**Maximum atomic spin moments: results for crystals of three elements**

Here are the calculated maximum atomic spin moments of 8 crystals of three elements. Method: BEEF-vdW, run in VASP 6.6.1. The structures were relaxed beforehand with PBEsol. The column with mean atomic mass needs no calculation. The formula fixes it.

| crystal | structure | mean atomic mass (u) | max. spin moment of an atom (μB) |
|---|---|---|---|
| MnAg4Sn | R3m | 101 | 4.192 |
| MnAlPt | P6_3/mmc | 92 | 3.275 |
| Mn5In6Co | Immm | 85 | 2.927 |
| Fe6SiSn | R-3m | 60 | 2.495 |
| Fe6SiPb | R-3m | 71 | 2.469 |
| InFe6Si | R-3m | 60 | 2.429 |
| VGaCo2 | Heusler | 60 | 0.919 |
| ZnNi6Ge | P4/mmm | 61 | 0.264 |

The maximum atomic spin moment and the mean atomic mass mostly go together: a larger maximum atomic spin moment usually means a higher mean atomic mass. Fe6SiSn is an exception. Its maximum atomic spin moment is larger than that of ZnNi6Ge (2.495 μB against 0.264 μB), but its mean atomic mass is lower (60 u against 61 u). The largest maximum atomic spin moment is found for MnAg4Sn (4.192 μB), the smallest maximum atomic spin moment for ZnNi6Ge (0.264 μB).